The table lists the mean nearest-neighbour distance and density of states near the Fermi level of 8 films with (001) faces that contain nitrogen, calculated with PBE in the unnamed code.

| crystal | crystal structure | film | mean nearest-neighbour distance (Å) | DOS within 0.2 eV of the Fermi level (states/eV per atom) |
|---|---|---|---|---|
| Hf2TiCN2(001) | I4/mmm | 6.9 Å | 2.184 | 0.31 |
| HfN(001) | rock salt | 11.3 Å | 2.232 | 0.33 |
| Ti6CN5(001) | Cmmm | 12.8 Å | 2.084 | 0.38 |
| ZrHfN2(001) | Pmmn | 5.5 Å | 2.203 | 0.40 |
| HfTiN2(001) | Pmmn | 6.2 Å | 2.117 | 0.47 |
| HfVN2(001) | Pmmn | 10.2 Å | 2.126 | 0.53 |
| TiN(001) | rock salt | 8.5 Å | 2.043 | 0.54 |
| Ti2N(001) | rutile | 7.6 Å | 2.007 | 0.97 |

A higher density of states near the Fermi level tended to go with a smaller mean nearest-neighbour distance. A counterexample was HfVN2(001) compared with Ti6CN5(001). Its density of states near the Fermi level of 0.53 states/eV per atom exceeded the 0.38 states/eV per atom of Ti6CN5(001), but its mean nearest-neighbour distance of 2.126 Å was larger than the 2.084 Å of Ti6CN5(001). Of all entries, the density of states near the Fermi level was highest for Ti2N(001) (0.97 states/eV per atom) and lowest for Hf2TiCN2(001) (0.31 states/eV per atom).